**Worked example: change in volume per atom, distance to the site's neighbours and substitution energy of point defects in crystals that contain germanium**

The table below lists the change in volume per atom, distance to the site's neighbours and substitution energy of 8 point defects in crystals that contain germanium, all calculated with MACE-MPA-0 in MACE.

```
crystal    crystal structure                      defect  change in volume (%)  mean distance to neighbours (Å)  substitution energy (eV)
Si3Ge3Sn2                 Cm  Al-doped, cell of 32 atoms                 -1.01                           2.5127                      0.03
GeSn                     R3m   P-doped, cell of 30 atoms                 -0.31                           2.4963                      0.29
SiGeO4               P-42_1m   B-doped, cell of 24 atoms                 -0.25                           1.9683                      1.36
PdIrGe                P4/nmm  Zn-doped, cell of 24 atoms                  0.29                           2.5056                     -0.27
GeSn3O8                 Cmmm  In-doped, cell of 24 atoms                  0.60                           2.1530                      1.36
Co4Si3Ge                  R3  Ru-doped, cell of 32 atoms                  1.51                           2.6077                      0.08
Si7Ge5N16                 P1  Sb-doped, cell of 28 atoms                  2.73                           1.9963                      2.65
Si3Ge3N8                 P-6  Ce-doped, cell of 28 atoms                  6.89                           2.1376                      2.20
```

The substitution energy is highest for Sb-doped Si7Ge5N16, at 2.65 eV, and lowest for Zn-doped PdIrGe, at -0.27 eV. Compare the distance to the site's neighbours with the substitution energy: where the first is larger, the second is usually lower. A counterexample is found in Ru-doped Co4Si3Ge and Zn-doped PdIrGe: 2.6077 Å against 2.5056 Å in distance to the site's neighbours, so Ru-doped Co4Si3Ge has the larger distance to the site's neighbours, but 0.08 eV against -0.27 eV in substitution energy, so its substitution energy is higher. The defect energies are for neutral defects, with atoms exchanged with the pure elements.